This table covers 13 crystals of space group P2/m that contain sulfur. Its columns give the lattice parameter b, maximum zone-centre phonon frequency without LO shift and volume per atom, computed with PBE+D3(BJ) using the unnamed code.

```
crystal	b (Å)	max. phonon at Γ, no LO shift (cm⁻¹)	volume per atom (Å³)
TiPtS4	3.4793	340.58	18.2
NbPtS4	3.4978	335.84	18.9
TaPtS4	3.4984	346.01	19.1
GeSeS	3.5068	345.42	20.9
HfTiSe2S2	3.5368	326.87	21.2
TiPtSe2S2	3.5456	319.03	19.8
NbSbS4	3.5538	333.21	21.4
ZrPtS4	3.6113	340.70	19.7
HfPtSe2S2	3.6667	318.09	21.5
ZrPtSe2S2	3.6853	310.31	21.3
PtSnSe2S2	3.7353	300.65	21.6
As4Te3S3	3.8281	279.58	23.4
In4Te3S3	3.9690	260.43	26.3
```

In the table, TaPtS4 has the highest maximum zone-centre phonon frequency without LO shift. That value is 346.01 cm⁻¹. At the other end sits In4Te3S3, with 260.43 cm⁻¹. Now compare the maximum zone-centre phonon frequency without LO shift with the lattice parameter b. Crystals whose maximum zone-centre phonon frequency without LO shift is higher mostly have a smaller lattice parameter b. This is a tendency, not a strict rule. Not every pair follows this. For ZrPtS4, the maximum zone-centre phonon frequency without LO shift is 340.70 cm⁻¹, above the 326.87 cm⁻¹ of HfTiSe2S2. But the lattice parameter b of ZrPtS4 is 3.6113 Å, which is larger than the 3.5368 Å of HfTiSe2S2. In the series TiPtSe2S2 319.03 cm⁻¹, ZrPtSe2S2 310.31 cm⁻¹, HfPtSe2S2 318.09 cm⁻¹, one element is swapped for the next one down its group. The maximum zone-centre phonon frequency without LO shift does not change in a single direction.